Lattice parameter a, density and minimum direct gap for a set of crystals of the CsCl type

Here we look at 6 crystals of the CsCl type. Their lattice parameter a, density and minimum direct gap were calculated in VASP with SCAN, and the table below shows the results.

```
crystal,a (Å),density (g/cm³),minimum direct gap (eV)
LiI,3.884,3.8,2.88
AgBr,3.552,7.0,2.07
TlCl,3.820,7.1,2.43
CsI,4.597,4.4,4.57
CsBr,4.301,4.4,5.21
TlBr,3.978,7.5,2.25
```

- As a rule, though not without exceptions, the crystals whose minimum direct gap is larger are also those whose lattice parameter a is larger.
- Not every pair follows the trend. Compare LiI and TlBr: the minimum direct gap is 2.88 eV for LiI and 2.25 eV for TlBr, while the lattice parameter a is 3.884 Å and 3.978 Å, so here the lattice parameter a is smaller for the crystal whose minimum direct gap is larger.
- As for the lattice parameter a, the two ends of the range are marked by CsI with 4.597 Å and by AgBr with 3.552 Å.